The table below lists the surface energy and mean nearest-neighbour distance of 10 films that contain cadmium, all calculated with MACE-MPA-0+D3(BJ) in MACE 0.3.16.

<table>
<tr><th>crystal</th><th>crystal structure</th><th>film</th><th>surface energy (J/m²)</th><th>mean nearest-neighbour distance (Å)</th></tr>
<tr><td>Cs2CdF4(001)</td><td>I4/mmm</td><td>22.3 Å</td><td>0.279</td><td>2.477</td></tr>
<tr><td>Cd4HgTe5(100)</td><td>Imm2</td><td>7.0 Å</td><td>0.323</td><td>2.797</td></tr>
<tr><td>Cd2TeSe(11-20)</td><td>R3m</td><td>4.5 Å</td><td>0.328</td><td>2.652</td></tr>
<tr><td>InCdSbS(11-20)</td><td>R3m</td><td>11.0 Å</td><td>0.457</td><td>2.598</td></tr>
<tr><td>CdBiS2Cl(001)</td><td>Pnma</td><td>18.8 Å</td><td>0.588</td><td>2.602</td></tr>
<tr><td>Cd2P3I(001)</td><td>C2/c</td><td>7.4 Å</td><td>0.729</td><td>2.485</td></tr>
<tr><td>CdSiN2(11-20)</td><td>R3m</td><td>7.9 Å</td><td>0.799</td><td>1.834</td></tr>
<tr><td>CdSnO3(100)</td><td>C2/m</td><td>5.8 Å</td><td>0.823</td><td>2.100</td></tr>
<tr><td>CdO(10-10)</td><td>wurtzite</td><td>12.6 Å</td><td>0.917</td><td>2.171</td></tr>
<tr><td>La2CdSnO6(001)</td><td>P2_1/c</td><td>9.0 Å</td><td>1.121</td><td>2.146</td></tr>
</table>

The surface energy ranges from 0.279 J/m² for Cs2CdF4(001) up to 1.121 J/m² for La2CdSnO6(001). The surface energy and the mean nearest-neighbour distance tend to move in opposite directions in this table, although not without exception. Compare CdBiS2Cl(001) with Cs2CdF4(001). Although CdBiS2Cl(001) has the higher surface energy of the two (0.588 J/m² and 0.279 J/m²), its mean nearest-neighbour distance of 2.602 Å is larger than the 2.477 Å of Cs2CdF4(001). The same thing happens with CdO(10-10) and CdSiN2(11-20). Although CdO(10-10) has a higher surface energy than CdSiN2(11-20) (0.917 J/m² versus 0.799 J/m²), its mean nearest-neighbour distance is larger (2.171 Å versus 1.834 Å). Averaged over the 3 crystals that contain oxygen, the surface energy is 0.954 J/m², compared with 0.500 J/m² for the remaining crystals.